# Rhodium-doped crystals: maximum atomic spin moment and distance to the site's neighbours

Using the unnamed code and r2SCAN+rVV10, the maximum atomic spin moment and distance to the site's neighbours were calculated for 11 rhodium-doped crystals, as listed in the table below.

| crystal | crystal structure | defect | max. spin moment of an atom (μB) | mean distance to neighbours (Å) |
|---|---|---|---|---|
| PbTe | rock salt | Rh-doped, cell of 32 atoms | 0.54 | 2.816 |
| ZnTe | zinc blende | Rh-doped, cell of 32 atoms | 1.53 | 2.628 |
| GeSe | Pnma | Rh-doped, cell of 32 atoms | 0.48 | 2.529 |
| FeNi3 | Cu3Au type | Rh-doped, cell of 32 atoms | 3.23 | 2.508 |
| SnS | Pnma | Rh-doped, cell of 32 atoms | 0.51 | 2.428 |
| BiFeO3 | R3c | Rh-doped, cell of 40 atoms | 3.88 | 2.124 |
| GaN | wurtzite | Rh-doped, cell of 36 atoms | 1.11 | 2.058 |
| SiN2 | Pa-3 | Rh-doped, cell of 48 atoms | 0.45 | 1.993 |
| ZrO2 | P4_2/nmc | Rh-doped, cell of 48 atoms | 0.61 | 1.983 |
| La2MgCoO6 | R-3 | Rh-doped, cell of 40 atoms | 0.75 | 1.958 |
| LiLa2FeO6 | R-3 | Rh-doped, cell of 40 atoms | 2.44 | 1.934 |

Knowing the maximum atomic spin moment of a crystal in this table tells you little about its distance to the site's neighbours. Of all the crystals listed, Rh-doped PbTe comes out with the largest distance to the site's neighbours (2.816 Å), while Rh-doped LiLa2FeO6 has the smallest (1.934 Å). The 4 crystals that contain oxygen have a mean distance to the site's neighbours of 2.000 Å, the others one of 2.423 Å.